## Maximum atomic spin moments for a set of crystals of two elements

For 14 crystals of two elements, the table shows the maximum atomic spin moments. These were obtained from PBEsol calculations in ABINIT 10.8.3. Unlike the other columns, the mean atomic mass comes from the formula alone.

```
crystal           max. spin moment of an atom (μB)  mean atomic mass (u)
CeSi (Pnma)                                   0.43                  84.1
TiAg (CsCl type)                              0.67                  77.9
CoGe (CsCl type)                              0.71                  65.8
NiPt (R-3m)                                   0.79                 126.9
NiCl (rock salt)                              0.87                  47.1
MnSi (P2_13)                                  0.96                  41.5
V2O3 (R-3c)                                   0.98                  30.0
AlCo (P4/nmm)                                 1.05                  43.0
Au4Mo (C2/m)                                  1.12                 176.8
Zr3V (Fm-3m)                                  1.59                  81.2
CoRh (R-3m)                                   1.80                  80.9
FePt (R-3m)                                   2.86                 125.5
FeO (rock salt)                               3.54                  35.9
FeF2 (rutile)                                 3.64                  31.3
```

The maximum atomic spin moment of FeF2 is 3.64 μB, the largest in the table. The maximum atomic spin moment of CeSi is 0.43 μB, the smallest. The data give no clear trend between the maximum atomic spin moment and the mean atomic mass. Among the crystals, 3 contain iron. Their mean maximum atomic spin moment is 3.35 μB, against 1.00 μB for the rest.